## Calculated mean nearest-neighbour distance, formation energy and density of crystals of space group Cmmm

The table below lists the mean nearest-neighbour distance, formation energy and density of 18 crystals of space group Cmmm, calculated with PBEsol in GPAW. Unlike the other columns, the mean atomic mass is not obtained from the calculations but from the composition.

| crystal | mean nearest-neighbour distance (Å) | formation energy (eV/atom) | density (g/cm³) | mean atomic mass (u) |
|---|---|---|---|---|
| TaBiSe4 | 2.60 | -0.32 | 7.10 | 117.6 |
| TlFe2 | 2.57 | 0.56 | 11.82 | 105.4 |
| ZrTiS2O2 | 2.16 | -2.15 | 4.25 | 39.2 |
| ZrHfSe4 | 2.62 | -1.18 | 6.33 | 97.6 |
| ZrHf2NbN4 | 2.24 | -1.74 | 11.02 | 74.6 |
| TiIrO4 | 1.97 | -1.93 | 8.00 | 50.7 |
| YNi2Pt3 | 2.59 | -0.60 | 13.84 | 131.9 |
| CuAsF4 | 2.08 | -1.50 | 4.44 | 35.7 |
| Ti2NbRu3 | 2.66 | -0.56 | 9.34 | 82.0 |
| AlRe2B2 | 2.12 | -0.24 | 13.26 | 84.2 |
| Y2MgNiAg | 2.78 | -0.37 | 5.70 | 73.7 |
| TaW3Si8 | 2.62 | -0.45 | 9.70 | 79.8 |
| Cs2Sn2BrCl5 | 2.96 | -1.48 | 3.68 | 76.0 |
| VFeO4 | 1.88 | -1.83 | 5.12 | 28.5 |
| Ba3Ti2NbO9 | 2.16 | -3.12 | 6.36 | 49.6 |
| YSc2F9 | 2.03 | -4.00 | 2.76 | 29.2 |
| W2MoO9 | 1.90 | -2.07 | 5.63 | 50.6 |
| TaNbW2Si8 | 2.64 | -0.49 | 8.61 | 72.2 |

YNi2Pt3 shows the highest density, 13.84 g/cm³, whereas YSc2F9 shows the lowest, 2.76 g/cm³. Crystals with a higher mean atomic mass tend to have a higher density as well. Cs2Sn2BrCl5 and Ba3Ti2NbO9 run against this tendency. Cs2Sn2BrCl5 has the higher mean atomic mass of the two (76.0 u against 49.6 u), yet its density is lower (3.68 g/cm³ against 6.36 g/cm³). Density follows from the mean atomic mass and the volume per atom. For Cs2Sn2BrCl5 the larger volume per atom, 34.271 Å³ against 12.955 Å³ for Ba3Ti2NbO9, more than compensates for its heavier atoms, so Cs2Sn2BrCl5 is the less dense.